The table lists the volume per atom and density of 12 crystals of space group Pm that contain nitrogen. The values were calculated with PET-OMAD-S in UPET. Unlike the other values, the mean atomic mass follows directly from the formula.

| crystal | volume per atom (Å³) | mean atomic mass (u) | density (g/cm³) |
|---|---|---|---|
| Y3GaN4 | 15.60 | 49.06 | 5.22 |
| Ga3InN4 | 12.36 | 47.50 | 6.38 |
| AlGaAsN | 17.56 | 46.41 | 4.39 |
| InAlN2 | 10.46 | 42.45 | 6.74 |
| Sc2Ga3InN6 | 10.56 | 41.50 | 6.53 |
| Sc4GaInN6 | 11.12 | 37.37 | 5.58 |
| Ga3In2B3N8 | 10.06 | 36.46 | 6.02 |
| ScAl2InN4 | 12.42 | 33.72 | 4.51 |
| Mg2SiSnN4 | 12.40 | 31.43 | 4.21 |
| Si3Ge3N8 | 11.40 | 29.59 | 4.31 |
| ScAl3N4 | 11.31 | 22.74 | 3.34 |
| ScAl2BN4 | 10.18 | 20.72 | 3.38 |

Crystals with a higher density mostly have a higher mean atomic mass as well. The tendency does not hold for Sc2Ga3InN6 and Y3GaN4. The density of Sc2Ga3InN6 is higher: 6.53 g/cm³ against 5.22 g/cm³. But its mean atomic mass is lower: 41.50 u against 49.06 u. Density equals mean atomic mass divided by volume per atom. The mean atomic mass of Y3GaN4 is larger than that of Sc2Ga3InN6. Its volume per atom is also larger, 15.60 Å³ against 10.56 Å³. The volume wins, and Y3GaN4 is the less dense crystal. The mean density is 5.96 g/cm³ for the 6 crystals that contain indium. It is 4.14 g/cm³ for the rest. The density ranges from 3.34 g/cm³ for ScAl3N4 to 6.74 g/cm³ for InAlN2.